This brief covers 9 crystals that contain lithium. Their elastic constant C12 and volume per atom, as listed in the table, were calculated with r2SCAN in the unnamed plane-wave code.

```
crystal,structure,C12 (GPa),volume per atom (Å³)
LiAl2Rh,Heusler,109,13.5
Li5Zr2,R-3m,14,20.1
LiGa2Rh,Heusler,116,13.5
Li8SnO6,P6_3cm,56,9.8
LiBiTe2,R-3m,20,29.9
LiIn2Rh,Heusler,90,16.9
LiZnP,half-Heusler,36,15.5
Li3VS4,P-43m,2,26.1
LiIr2Si,Heusler,140,12.0
```

The elastic constant C12 ranges from 2 GPa for Li3VS4 to 140 GPa for LiIr2Si. The table shows volume per atom and elastic constant C12 moving in opposite directions: where the volume per atom is larger, the elastic constant C12 is mostly lower. The tendency does not hold for LiGa2Rh and Li8SnO6. Although LiGa2Rh has a larger volume per atom (13.5 Å³, against 9.8 Å³ for Li8SnO6), its elastic constant C12 of 116 GPa is higher than the 56 GPa of Li8SnO6. The elastic constant C12 is not monotonic along the series LiAl2Rh 109 GPa, LiGa2Rh 116 GPa, LiIn2Rh 90 GPa, in which only one element changes down its group. For the 3 crystals that contain rhodium, the elastic constant C12 averages 105 GPa. The remaining crystals average 45 GPa.